**A table of minimum direct gap and mean nearest-neighbour distance for crystals that contain oxygen**

For 17 crystals that contain oxygen, we calculate the minimum direct gap and mean nearest-neighbour distance with PBE, running the calculations in SIESTA, and collect the results in the table below.

```
crystal             minimum direct gap (eV)  mean nearest-neighbour distance (Å)
LiNO3 (R-3c)                          3.173                                 1.46
RbNaH2O2 (Pm)                         2.495                                 1.51
P2O3 (Pccn)                           2.309                                 1.68
TiO2 (P6_3/mmc)                       3.245                                 1.82
Cu7AgO4 (C2/m)                        0.531                                 1.89
SiSn3O8 (Immm)                        0.743                                 1.93
LiCoO2 (P6_3mc)                       0.933                                 1.97
PbTiO3 (Amm2)                         2.568                                 2.01
MgZn2In2O6 (R3m)                      0.952                                 2.03
LiHf2BiO6 (C2/m)                      3.195                                 2.04
Mg2SnO4 (spinel)                      1.719                                 2.05
HfO2 (P2_1/c)                         4.021                                 2.08
Ba2HfTiO6 (Pmm2)                      2.789                                 2.15
SrSn2PbO6 (P4mm)                      1.087                                 2.19
BaSr2Sn3O9 (Cmmm)                     0.539                                 2.24
KZr2BiO6 (P4/mmm)                     2.553                                 2.24
CsZr2BiO6 (P4/mmm)                    2.528                                 2.25
```

The largest mean nearest-neighbour distance belongs to CsZr2BiO6 (2.25 Å) and the smallest to LiNO3 (1.46 Å). The mean nearest-neighbour distances scatter without a clear trend when we order the crystals by minimum direct gap. The minimum direct gap barely separates LiNO3 (3.173 eV) from LiHf2BiO6 (3.195 eV). The mean nearest-neighbour distance does, with 1.46 Å against 2.04 Å.